These are my PET-OMAD-S results from UPET for 9 films that contain tungsten, listing the surface energy and mean nearest-neighbour distance of each.

| crystal | crystal structure | film | surface energy (J/m²) | mean nearest-neighbour distance (Å) |
|---|---|---|---|---|
| HfWO4(010) | Cmmm | 6.9 Å | 1.0 | 1.97 |
| WAs(110) | I4_1md | 7.1 Å | 1.5 | 2.48 |
| NbWO4(100) | Cmmm | 10.6 Å | 1.7 | 1.96 |
| WSiGe(100) | Cmmm | 4.7 Å | 1.9 | 2.57 |
| WMoSi3Ge(010) | Amm2 | 4.6 Å | 2.1 | 2.52 |
| WMo3Si8(010) | Immm | 3.9 Å | 2.4 | 2.54 |
| IrW(100) | Pmma | 4.4 Å | 2.7 | 2.58 |
| W2Mo(001) | Fmmm | 13.4 Å | 3.5 | 2.67 |
| WMo2(100) | Fmmm | 4.7 Å | 3.8 | 2.61 |

- I see a tendency for a larger mean nearest-neighbour distance to come with a higher surface energy, with a few entries that don't follow it.
- I'd point to HfWO4(010) and NbWO4(100) as one exception. The mean nearest-neighbour distance is 1.97 Å for HfWO4(010) and 1.96 Å for NbWO4(100), while the surface energy is 1.0 J/m² for HfWO4(010) and 1.7 J/m² for NbWO4(100), so the surface energy of HfWO4(010) is lower despite its larger mean nearest-neighbour distance.
- W2Mo(001) has the largest mean nearest-neighbour distance in the table at 2.67 Å, and NbWO4(100) has the smallest mean nearest-neighbour distance at 1.96 Å.